### Table of density of states near the Fermi level, density and mean nearest-neighbour distance: crystals that contain barium

Each of the 16 crystals that contain barium below was calculated with PBE in GPAW, and the table gives the resulting density of states near the Fermi level, density and mean nearest-neighbour distance.

| crystal | structure | DOS within 0.2 eV of the Fermi level (states/eV per atom) | density (g/cm³) | mean nearest-neighbour distance (Å) |
|---|---|---|---|---|
| Rb2Ba3Sr3 | R3m | 1.454 | 2.71 | 4.36 |
| BaP2 | P6/mmm | 0.459 | 4.40 | 2.80 |
| BaGe | Cmcm | 0.340 | 5.16 | 3.07 |
| BaSn | Cmcm | 0.404 | 5.27 | 3.33 |
| BaAs2 | P6/mmm | 0.520 | 5.47 | 2.97 |
| BaSb2 | Cmmm | 0.541 | 5.68 | 3.21 |
| BaGaCu2 | R-3m | 0.514 | 5.94 | 2.70 |
| BaV2PbSe6 | P-6m2 | 0.778 | 6.19 | 2.70 |
| BaGa4Cu3 | P4/mmm | 0.452 | 6.46 | 2.67 |
| BaRu2P2 | I4/mmm | 0.343 | 6.60 | 2.56 |
| Ba2NbBiO6 | P4/mmm | 0.117 | 6.91 | 2.27 |
| BaPd2SbP | P4mm | 0.360 | 7.02 | 2.71 |
| BaCd3O4 | Pm-3m | 0.139 | 7.04 | 2.51 |
| BaZrIn3Sn3 | P4mm | 0.606 | 7.07 | 3.23 |
| Ba2HfCrO6 | P4/mmm | 0.387 | 7.27 | 2.16 |
| BaBiO3 | cubic perovskite | 0.168 | 7.62 | 2.39 |

The highest density in the set belongs to BaBiO3 at 7.62 g/cm³, the lowest to Rb2Ba3Sr3 at 2.71 g/cm³. On the whole, the mean nearest-neighbour distance falls as the density rises: where the density is higher, the mean nearest-neighbour distance tends to be smaller. Compare BaZrIn3Sn3 and BaGaCu2: the density is 7.07 g/cm³ for BaZrIn3Sn3 and 5.94 g/cm³ for BaGaCu2, while the mean nearest-neighbour distance is 3.23 Å and 2.70 Å. So here the higher density goes with the larger mean nearest-neighbour distance. Taking only the 4 crystals that contain oxygen, the mean density comes to 7.21 g/cm³, against 5.66 g/cm³ for the remaining ones.

Compared with measurement, PBE usually overestimates volumes slightly and so underestimates densities slightly.